## On the minimum direct gap, effective electron mass and effective hole mass of crystals of 5 elements

The 6 crystals of 5 elements in the following table are characterised by their minimum direct gap, effective electron mass and effective hole mass, each value being the result of a calculation with AK13 in VASP. The crystal structures used here had been relaxed beforehand with r2SCAN.

```
crystal       structure  minimum direct gap (eV)  electron mass (mₑ)  hole mass (mₑ)
LiCdAgSiS4          I-4                      3.2                0.44             1.6
NaCdAgSiS4          I-4                      3.2                0.44             2.0
CdCuAgSiS4          I-4                      2.0                0.34             0.9
CdCu2SiSeS3          Cm                      1.8                0.30             0.8
CdAgAuSiS4          I-4                      1.9                0.30             1.1
CdCu2SiTe3Se         Cm                      1.0                0.29             0.3
```

Grouping the crystals shows a mean effective electron mass of 0.31 mₑ for the 3 that contain copper, set against 0.39 mₑ for all the others. A tendency can be seen between the two properties, in that a larger effective electron mass usually comes with a larger minimum direct gap.